The distance to the site's neighbours, density of states near the Fermi level and change in volume per atom in this table belong to 9 point defects in crystals that contain tin and result from calculations with PBEsol in the unnamed plane-wave code.

\begin{tabular}{lrrrrr}
\hline
crystal & crystal structure & defect & mean distance to neighbours (Å) & DOS within 0.4 eV of the Fermi level (states/eV per atom) & change in volume (\%) \\
\hline
CdCu2SnTe2Se2 & Fmm2 & Zn-doped, cell of 32 atoms & 2.56 & 0.215 & 1.463 \\
GeSn2C & P-4m2 & Sb-doped, cell of 32 atoms & 2.44 & 0.209 & 0.448 \\
AuSn & NiAs type & 6.25\% Ag & 2.84 & 0.334 & 0.047 \\
CuAg5Sn2 & Pm & 5\% Au, +0.8\% biaxial strain in the (001) plane & 2.92 & 0.262 & -0.047 \\
Pt3Sn & Cmmm & As-doped, −1.5\% biaxial strain in the (110) plane, cell of 32 atoms & 2.81 & 0.435 & -0.171 \\
Pd5SnP & P4/mmm & In-doped, cell of 28 atoms & 2.83 & 0.354 & -0.184 \\
LiAg2Sn & Heusler & In-doped, cell of 32 atoms & 2.82 & 0.238 & -0.333 \\
Si3Sn2 & R-3m & Al-doped, cell of 30 atoms & 2.55 & 0.127 & -1.316 \\
SiSn & Cm & 6.25\% Ga & 2.47 & 0.127 & -1.702 \\
\hline
\end{tabular}

You can see a tendency for the distance to the site's neighbours to be larger where the density of states near the Fermi level is higher. The tendency breaks for As-doped Pt3Sn and CuAg5Sn2 with 5% Au. With 0.435 states/eV per atom against 0.262 states/eV per atom, the density of states near the Fermi level of As-doped Pt3Sn is higher, yet its distance to the site's neighbours (2.81 Å) is smaller than that of CuAg5Sn2 with 5% Au (2.92 Å). CuAg5Sn2 with 5% Au has the largest distance to the site's neighbours in the table, 2.92 Å, and Sb-doped GeSn2C has the smallest, 2.44 Å.